Mean nearest-neighbour distance and surface energy for films that contain palladium

The data set covers 16 films that contain palladium. For each crystal it gives mean nearest-neighbour distance and surface energy, calculated with PET-OMAD-S using UPET.

```
crystal	crystal structure	film	mean nearest-neighbour distance (Å)	surface energy (J/m²)
Pd4Se(001)	P-42_1c	11.3 Å	2.4450	1.3
TiPdGe(10-10)	P-62m	9.5 Å	2.5256	1.9
SrPd2As2(100)	P4/nmm	9.0 Å	2.6145	0.7
PdIr(10-11)	R-3m	9.4 Å	2.6401	2.2
PdSn(001)	Pnma	6.3 Å	2.6407	1.0
BaPd2As2(100)	I4/mmm	8.9 Å	2.6429	0.7
ScPdSb(110)	half-Heusler	8.9 Å	2.6437	1.3
Pd8Mo(110)	I4/mmm	11.6 Å	2.6606	1.6
NbPd3(100)	I4/mmm	7.8 Å	2.6644	2.2
Ti2ZnPd(110)	P4/mmm	9.0 Å	2.7060	1.6
AuPdSn2(10-10)	P-3m1	11.0 Å	2.7076	0.8
Ag2Pd3Sn(010)	C2/m	4.2 Å	2.7148	1.3
HfPd3(0001)	P6_3/mmc	16.3 Å	2.7260	1.7
AuPd(11-20)	R-3m	9.9 Å	2.7351	1.6
AuPdSn8(010)	C222	5.8 Å	2.7580	0.4
PdPb2(101)	I4/mcm	11.1 Å	2.8379	0.6
```

Knowing the mean nearest-neighbour distance of a crystal here says little about its surface energy. PdIr(10-11) and BaPd2As2(100) are close in mean nearest-neighbour distance (2.6401 Å and 2.6429 Å). They are far apart in surface energy (2.2 J/m² and 0.7 J/m²).